Hydrogen interstitials: calculated maximum shift of a host atom and density of states near the Fermi level

Listed below are the calculated maximum shift of a host atom and density of states near the Fermi level of 10 hydrogen interstitials. All values come from PBE calculations carried out in GPAW.

```
crystal	crystal structure	defect	max. shift of a host atom (Å)	DOS within 0.4 eV of the Fermi level (states/eV per atom)
Li	hcp	H interstitial, cell of 49 atoms	0.1	0.431
TiAl4	Immm	H interstitial, cell of 36 atoms	0.1	0.624
Ti5Ge3	P6_3/mcm	H interstitial, cell of 33 atoms	0.0	0.805
Hg4Pt	Im-3m	H interstitial, cell of 26 atoms	0.2	0.205
HfAl	P4/mmm	H interstitial, cell of 33 atoms	0.1	0.685
SrGa2H2	P-3m1	H interstitial, cell of 31 atoms	0.4	0.106
Ge	R-3	H interstitial, +1% biaxial strain in the (0001) plane, cell of 33 atoms	0.5	0.217
LiGa3	R-3m	H interstitial, −1.6% biaxial strain in the (111) plane, cell of 37 atoms	0.2	0.328
Si2GeC	P3m1	H interstitial, cell of 37 atoms	1.2	0.184
Ga2Ag	P4/mmm	H interstitial, cell of 25 atoms	0.3	0.312
```

- On the whole, a higher density of states near the Fermi level goes together with a smaller maximum shift of a host atom in this table.
- One exception concerns the H interstitial in Ga2Ag and the H interstitial in Hg4Pt. The density of states near the Fermi level is higher for the H interstitial in Ga2Ag (0.312 states/eV per atom) than for the H interstitial in Hg4Pt (0.205 states/eV per atom), while the maximum shift of a host atom of the H interstitial in Ga2Ag, at 0.3 Å, is larger than that of the H interstitial in Hg4Pt, at 0.2 Å.
- The density of states near the Fermi level ranges from 0.106 states/eV per atom for the H interstitial in SrGa2H2 to 0.805 states/eV per atom for the H interstitial in Ti5Ge3.